For each of the 12 point defects in crystals that contain titanium below, the outward shift of the neighbours, maximum shift of a host atom and defect formation energy were calculated with MACE-MPA-0+D3(BJ), using MACE.

```
crystal      crystal structure                                             defect  mean outward shift of neighbours (Å)  max. shift of a host atom (Å)  defect formation energy (eV)
Ba2TiO4                 I4/mmm         O vacancy (next to 2 Ti), cell of 34 atoms                                 0.175                           0.18                           5.3
ZrHfTi2S8                 P3m1  Zr-on-Ti antisite (site 2 of 2), cell of 36 atoms                                 0.103                           0.11                          -0.8
Ba2TiSnO6                 Amm2                       Sn vacancy, cell of 39 atoms                                 0.108                           0.19                           9.7
TiPtSn            half-Heusler                Pt-on-Sn antisite, cell of 24 atoms                                 0.034                           0.06                           1.8
TiPtSi                    Pnma                Ti-on-Pt antisite, cell of 24 atoms                                -0.004                           0.09                           1.1
TiTaGaO6                P4_2nm                Ga-on-Ti antisite, cell of 36 atoms                                 0.024                           0.05                           4.8
Ti2Sn2SeS7                P3m1  Ti-on-Sn antisite (site 1 of 2), cell of 36 atoms                                -0.095                           0.10                          -2.1
SrTiO3        cubic perovskite                Ti-on-Sr antisite, cell of 40 atoms                                -0.035                           0.03                           4.8
Zr2HfTiO8                I-42m                       Zr vacancy, cell of 23 atoms                                 0.175                           0.36                          15.9
ZrTiPb2O6                 Pmm2                Zr-on-Pb antisite, cell of 30 atoms                                -0.007                           0.92                          -3.3
Ti2Sn3Se4S6               P3m1   Se-on-S antisite (site 4 of 6), cell of 45 atoms                                 0.058                           0.08                           0.3
Ba3HfTi2O9                Pmm2          O vacancy (site 3 of 6), cell of 29 atoms                                 0.285                           0.29                           5.4
```

The Zr vacancy in Zr2HfTiO8 has the highest defect formation energy in the table, at 15.9 eV, while the Zr-on-Pb antisite in ZrTiPb2O6 has the lowest, at -3.3 eV. The outward shift of the neighbours and the defect formation energy tend to go up and down together across the table. The Ti-on-Sr antisite in SrTiO3 and the Zr-on-Ti antisite in ZrHfTi2S8 run against this trend. The defect formation energy of the Ti-on-Sr antisite in SrTiO3 is higher (4.8 eV versus -0.8 eV), while its outward shift of the neighbours is smaller (-0.035 Å versus 0.103 Å). Among the 7 crystals that contain oxygen, the defect formation energy averages 6.1 eV. Among the remaining crystals it averages 0.1 eV.